# Table of net spin moments per atom for crystals of three elements

For 8 crystals of three elements, we report the net spin moments per atom as obtained from calculations with MS2, run in GPAW 26.7.0. The calculations start from crystal structures that had previously been relaxed with r2SCAN. Unlike the other columns, the mean atomic mass is not calculated in these runs. It is derived from the formula alone.

| crystal | net moment per atom (μB) | mean atomic mass (u) |
|---|---|---|
| MnPd2Sn (Heusler) | 1.080 | 96.6 |
| MnAu2Sn (Heusler) | 1.077 | 141.9 |
| MnPt2Sn (Heusler) | 1.074 | 141.0 |
| TaAlCo6 (P-6m2) | 0.788 | 70.2 |
| TiNbCo4 (F-43m) | 0.686 | 62.8 |
| RbFeF3 (cubic perovskite) | 0.000 | 39.7 |
| RbNiF3 (cubic perovskite) | 0.000 | 40.2 |
| KCoF3 (P4/mmm) | 0.000 | 31.0 |

As a rule, though not without exceptions, the crystals whose net spin moment per atom is larger are also those whose mean atomic mass is higher. An example that runs the other way is MnPd2Sn, whose net spin moment per atom of 1.080 μB is larger than the 1.077 μB of MnAu2Sn, while its mean atomic mass, 96.6 u, is lower than the 141.9 u found for MnAu2Sn.